### Crystals that contain aluminium: calculated elastic constant C12 and transverse speed of sound

Calculated elastic constant C12 and transverse speed of sound of 10 crystals that contain aluminium are collected in the table. All values were obtained with vdW-DF-cx in SIESTA 5.4.2.

```
crystal                C12 (GPa)  transverse speed of sound (km/s)
ScAl3 (Cu3Au type)         42.70                             4.838
Al2SbAs (P-4m2)            23.71                             2.876
AlGa2Sb3 (I-4m2)           20.36                             2.426
Sc2AlGaN4 (P4/mmm)         63.60                             5.699
Sc2AlN3 (I-4m2)            71.45                             3.955
LiMgAl (half-Heusler)      25.37                             1.978
AlGa2As3 (I-4m2)           24.15                             2.951
LiTiAlPd (F-43m)           93.60                             3.717
BaAlSiH (P3m1)             31.21                             3.246
AlTlSb2 (P-4m2)            21.91                             1.834
```

The elastic constant C12 is highest for LiTiAlPd (93.60 GPa) and lowest for AlGa2Sb3 (20.36 GPa). Where the transverse speed of sound is higher, the elastic constant C12 is usually higher too. Compared with LiTiAlPd, ScAl3 has a higher transverse speed of sound (4.838 km/s against 3.717 km/s) but a lower elastic constant C12 (42.70 GPa against 93.60 GPa), contrary to the trend. The comparison of Al2SbAs with LiMgAl gives another counterexample. Of the two, Al2SbAs has the higher transverse speed of sound, 2.876 km/s against 1.978 km/s. Its elastic constant C12, however, is lower than that of LiMgAl, 23.71 GPa against 25.37 GPa.